### Results on mean nearest-neighbour distance, formation energy and density for crystals that contain nitrogen

Calculations with r2SCAN in the unnamed plane-wave code have now been completed for 10 crystals that contain nitrogen, and the table presents the resulting mean nearest-neighbour distance, formation energy and density. The mean atomic mass is included for reference. It is obtained from the formula and does not depend on the calculations.

```
crystal,mean atomic mass (u),mean nearest-neighbour distance (Å),formation energy (eV/atom),density (g/cm³)
Hf5Nb2N7 (C2/m),84.02,2.214,-1.6920,12.227
WMoN2 (Pmc2_1),76.95,2.160,-0.4037,12.629
Ni3N (P6_322),47.52,1.865,0.0267,8.221
Ga5InAs2N8 (P-42m),45.33,1.998,-0.0043,5.852
ZrV2CN2 (Imm2),38.86,2.064,-1.1168,6.402
InBN2 (P3m1),38.41,1.762,0.0897,6.067
AlGa2PN2 (P3m1),37.57,2.003,-0.6119,4.553
Al2InAsN4 (P-42m),37.47,1.973,-0.4034,4.872
Ti4NbN5 (R-3m),35.44,2.123,-1.7859,6.048
YSc4AlN6 (C2),31.65,2.200,-1.9038,4.571
```

- Crystals with a larger mean nearest-neighbour distance tend to have a lower formation energy, although the relation is not strict.
- The comparison of WMoN2 with ZrV2CN2 runs against this tendency. Although the mean nearest-neighbour distance of WMoN2 is larger, at 2.160 Å compared with 2.064 Å, its formation energy of -0.4037 eV/atom is higher than the -1.1168 eV/atom of ZrV2CN2.
- A distinction can be drawn between the 3 crystals that contain indium, with a mean formation energy of -0.1060 eV/atom, and the rest, with -1.0696 eV/atom.